## Bulk modulus and Debye temperature calculated for crystals of space group C2 that contain nitrogen

The following table gives bulk modulus and Debye temperature for 12 crystals of space group C2 that contain nitrogen. The values were obtained with PET-OMAD-S, as implemented in UPET 0.3.1. Mean atomic masses are obtained from the chemical formula, not from the calculations.

| crystal | mean atomic mass (u) | bulk modulus (GPa) | elastic Debye temperature (K) |
|---|---|---|---|
| Hf5TiMo2N4 | 99.02 | 184.79 | 388.1 |
| Ta3NbN4 | 86.47 | 309.37 | 571.4 |
| Ta3Nb3P4N2 | 81.12 | 221.25 | 467.9 |
| Hf3Ti3Mo2N4 | 77.25 | 186.09 | 414.5 |
| TaNbN2 | 75.47 | 304.69 | 606.5 |
| Cu2IN | 67.00 | 76.48 | 183.3 |
| TaNb3N4 | 64.46 | 300.25 | 652.0 |
| Ta2Zn3CdN6 | 62.87 | 96.21 | 251.2 |
| Al2Ga4As3P2N | 52.80 | 82.02 | 386.0 |
| Cu2NCl | 44.14 | 90.44 | 201.6 |
| Sc6AlGaN8 | 29.91 | 208.09 | 823.2 |
| Na3LiH8N4 | 8.75 | 14.37 | 306.8 |

The Debye temperature and the bulk modulus tend to rise together: a higher Debye temperature usually comes with a higher bulk modulus. Sc6AlGaN8 and Ta3NbN4 run against this tendency. The Debye temperature is 823.2 K for Sc6AlGaN8 and 571.4 K for Ta3NbN4, but the bulk modulus of Sc6AlGaN8, 208.09 GPa, is lower than that of Ta3NbN4, 309.37 GPa. Among these crystals, the Debye temperature is highest for Sc6AlGaN8, at 823.2 K, and lowest for Cu2IN, at 183.3 K.

Whether every crystal listed here can be synthesized is not established by these calculations. Some are known only as hypothetical structures.